# Table of minimum direct gap and ionisation energy, films that contain indium

We calculated minimum direct gap and ionisation energy for 14 films that contain indium. The runs used PW91 in GPAW 26.7.0. Results are in the table. All geometries come from a prior relaxation with PBEsol.

\begin{tabular}{lrrrr}
\hline
crystal & crystal structure & film & minimum direct gap (eV) & ionisation energy (eV) \\
\hline
AlGaInAs3(100) & – & 8 Å, As at the surface & 1.140 & 5.0 \\
In3As2P(010) & Imm2 & 6.4 Å & 1.021 & 5.0 \\
AlGaInSb3(11-20) & P3m1 & 4.4 Å & 1.309 & 5.0 \\
In2O3(0001) & R-3c & 9.7 Å & 1.474 & 6.6 \\
GaIn2As3(100) & Imm2 & 8.4 Å & 0.963 & 4.9 \\
AlGa2InS6(010) & Cm & 5.5 Å & 1.594 & 5.8 \\
InSb(10-10) & wurtzite & 12.0 Å & 0.641 & 4.4 \\
GaInBP3(11-20) & P3m1 & 3.7 Å & 1.679 & 5.4 \\
Sc5Al3In2N10(11-20) & – & 8 Å, In at the surface & 0.474 & 3.7 \\
In2BiP(110) & – & 8 Å, Bi at the surface & 0.219 & 3.6 \\
Al2Ga2In2Sb3As3(100) & – & 8 Å, Sb at the surface & 0.484 & 4.4 \\
Sc2AlIn2N5(100) & – & 9 Å, Al at the surface & 0.285 & 4.7 \\
GaIn2As2P(11-20) & P3m1 & 8.3 Å & 1.106 & 5.1 \\
AlGa2In2As5(010) & Cm & 8.2 Å & 1.190 & 5.0 \\
\hline
\end{tabular}

Crystals with a larger minimum direct gap mostly have a higher ionisation energy as well. The trend fails for AlGaInSb3(11-20) and GaIn2As2P(11-20). Of the two, AlGaInSb3(11-20) has the larger minimum direct gap, at 1.309 eV against 1.106 eV. Yet its ionisation energy of 5.0 eV is lower than the 5.1 eV of GaIn2As2P(11-20). The minimum direct gap ranges from 0.219 eV for In2BiP(110) to 1.679 eV for GaInBP3(11-20).